None of the values in this table are measured. The volume per atom, Poisson's ratio and longitudinal speed of sound of these 11 crystals of space group P6/mmm come from MACE-MPA-0 calculations carried out in MACE.

```
crystal        volume per atom (Å³)  Poisson's ratio  longitudinal speed of sound (km/s)
Sc                           24.170           0.2774                                5.21
YZrCo6B4                     10.532           0.2750                                7.08
ZrFe6Si6                     12.237           0.2467                                6.93
ThAl2                        23.277           0.2228                                4.98
YMn6Si2Ge2Sn2                15.391           0.2252                                5.56
ThNi2                        18.326           0.4511                                3.42
MgCo6Si6                     11.944           0.2822                                7.17
YIr5                         17.568           0.3424                                4.61
Hf                           22.279           0.2812                                4.07
In2Ni3Au                     17.217           0.3297                                4.01
ZrCo6Si6                     12.054           0.2772                                7.27
```

The largest volume per atom in the table belongs to Sc, at 24.170 Å³, and the smallest to YZrCo6B4, at 10.532 Å³. Compare longitudinal speed of sound and volume per atom and you find that the higher the longitudinal speed of sound, the smaller the volume per atom, in most but not all cases. The tendency does not hold everywhere. Take Sc and In2Ni3Au: Sc has the higher longitudinal speed of sound, 5.21 km/s against 4.01 km/s, but its volume per atom of 24.170 Å³ is larger than the 17.217 Å³ of In2Ni3Au. If we split the table, the 3 crystals that contain cobalt average 11.510 Å³ in volume per atom, and the rest average 18.808 Å³.